We calculated the density of states near the Fermi level and maximum atomic spin moment of 8 point defects in crystals that contain vanadium with PBE. The calculations used GPAW. The table gives the results.

| crystal | crystal structure | defect | DOS within 0.4 eV of the Fermi level (states/eV per atom) | max. spin moment of an atom (μB) |
|---|---|---|---|---|
| Ta3VO8 | Cmmm | Ta vacancy (site 2 of 2), cell of 23 atoms | 0.232 | 1.2 |
| TaNbVN3 | P3m1 | N vacancy (next to 3 Nb and 3 V), cell of 23 atoms | 0.368 | 0.3 |
| MgVAs2 | P6_3/mmc | Au-doped, cell of 32 atoms | 0.419 | 0.9 |
| VSiC2 | P3m1 | 12.5% P | 0.522 | 0.2 |
| VTl2CS | P-6m2 | 12.5% Pb | 0.558 | 1.2 |
| VSe2 | – | 7.14% As, sheet | 0.595 | 0.8 |
| V3C2F | P-4m2 | 8.33% Sn | 0.775 | 0.7 |
| Ti3V2Ge3 | P6_3/mcm | Fe-doped, cell of 32 atoms | 0.783 | 1.9 |

Density of states near the Fermi level and maximum atomic spin moment vary without a clear pattern across the table. The density of states near the Fermi level ranges from 0.232 states/eV per atom for the Ta vacancy in Ta3VO8 to 0.783 states/eV per atom for Fe-doped Ti3V2Ge3. Compare V3C2F with 8.33% Sn and Fe-doped Ti3V2Ge3. Their densities of states near the Fermi level, 0.775 states/eV per atom and 0.783 states/eV per atom, are almost equal. Their maximum atomic spin moments, 0.7 μB and 1.9 μB, are clearly different.